The table below has 9 sheets that contain arsenic in it. The columns are band gap and mean nearest-neighbour distance. None of it is measured. It all comes from PBEsol runs in the unnamed plane-wave code.

```json
[
  {"crystal": "TaAsCl", "band gap (eV)": 0.000, "mean nearest-neighbour distance (Å)": 2.5706},
  {"crystal": "VBiAs2Br2", "band gap (eV)": 0.000, "mean nearest-neighbour distance (Å)": 2.5344},
  {"crystal": "CdCuAsBr", "band gap (eV)": 0.000, "mean nearest-neighbour distance (Å)": 2.4910},
  {"crystal": "ZnCuAsBr", "band gap (eV)": 0.000, "mean nearest-neighbour distance (Å)": 2.4006},
  {"crystal": "ScAsTeSe2", "band gap (eV)": 0.282, "mean nearest-neighbour distance (Å)": 2.7160},
  {"crystal": "NaLuAsCl", "band gap (eV)": 0.888, "mean nearest-neighbour distance (Å)": 2.7671},
  {"crystal": "Sn2AsPCl2", "band gap (eV)": 1.524, "mean nearest-neighbour distance (Å)": 2.4047},
  {"crystal": "LuInAsCl", "band gap (eV)": 1.574, "mean nearest-neighbour distance (Å)": 2.7733},
  {"crystal": "LuTlAsCl", "band gap (eV)": 1.707, "mean nearest-neighbour distance (Å)": 2.7936}
]
```

Now compare the band gap with the mean nearest-neighbour distance. A larger band gap mostly comes with a larger mean nearest-neighbour distance. But look at Sn2AsPCl2 and TaAsCl. Sn2AsPCl2 has the larger band gap, 1.524 eV against 0.000 eV. Yet its mean nearest-neighbour distance is smaller: 2.4047 Å against 2.5706 Å. Split the table. The 3 crystals that contain lutetium have a mean band gap of 1.390 eV. The others have 0.301 eV.